# Table of net spin moment per atom, degree of spin polarisation near the Fermi level, Fermi velocity and density of states near the Fermi level for crystals of two elements

The net spin moment per atom, degree of spin polarisation near the Fermi level, Fermi velocity and density of states near the Fermi level given here for 8 crystals of two elements come from optB86b-vdW calculations in VASP. Geometries come from a prior relaxation with PBEsol.

| crystal | structure | net moment per atom (μB) | degree of spin polarisation (%) | mean Fermi velocity (×10⁵ m/s) | DOS within 0.2 eV of the Fermi level (states/eV per atom) |
|---|---|---|---|---|---|
| FeCo | Cmmm | 2.1 | 63 | 3.515 | 0.9 |
| FeNi | R-3m | 1.5 | 46 | 3.395 | 0.9 |
| MnAu2 | I4/mmm | 1.3 | 5 | 7.803 | 0.3 |
| FePt3 | R-3m | 0.9 | 2 | 4.365 | 1.0 |
| FeNi | P4/mmm | 1.6 | 32 | 4.469 | 0.7 |
| RuRe | CsCl type | 0.2 | 6 | 3.893 | 1.8 |
| TiCu | Pmma | 0.1 | 1 | 2.859 | 1.1 |
| Fe3Ni | Cu3Au type | 1.6 | 14 | 2.406 | 1.5 |

The net spin moment per atom mostly follows the degree of spin polarisation near the Fermi level, being larger in crystals whose degree of spin polarisation near the Fermi level is higher. FeNi (R-3m) and Fe3Ni run against the tendency. FeNi (R-3m) has the higher degree of spin polarisation near the Fermi level, 46 % against 14 %, yet the smaller net spin moment per atom, 1.5 μB against 1.6 μB.